**Volume per atom, effective electron mass, band gap and effective hole mass in crystals that contain oxygen**

This table holds volume per atom, effective electron mass, band gap and effective hole mass of 8 crystals that contain oxygen. Each value is an SCAN result from GPAW 26.7.0.

| crystal | volume per atom (Å³) | electron mass (mₑ) | band gap (eV) | hole mass (mₑ) |
|---|---|---|---|---|
| CaTaNO2 (P4/mmm) | 12.7 | 0.40 | 0.8 | 0.30 |
| BaTaNO2 (P4/mmm) | 13.8 | 0.38 | 0.6 | 0.30 |
| CO2 (P4_12_12) | 7.5 | 0.90 | 7.5 | 1.40 |
| HfSiO4 (Cmmm) | 10.1 | 0.55 | 2.5 | 1.69 |
| GeC3O8 (C2) | 8.7 | 0.88 | 4.9 | 2.08 |
| LuY2ScO6 (P-6m2) | 14.0 | 0.93 | 3.5 | 1.12 |
| HfSiGePbO8 (P-1) | 10.8 | 0.35 | 1.8 | 1.79 |
| Hf2Si2SO7 (Cm) | 12.1 | 1.60 | 3.8 | 1.54 |

Crystals with a larger volume per atom mostly have a smaller effective hole mass. Against the trend, HfSiGePbO8 has a larger volume per atom than CO2, 10.8 Å³ against 7.5 Å³, and an effective hole mass that is larger, 1.79 mₑ against 1.40 mₑ. Nearly equal volume per atom (13.8 Å³ for BaTaNO2, 14.0 Å³ for LuY2ScO6) comes here with clearly different effective hole mass, 0.30 mₑ against 1.12 mₑ. Of all entries, LuY2ScO6 shows the largest volume per atom (14.0 Å³) and CO2 the smallest (7.5 Å³).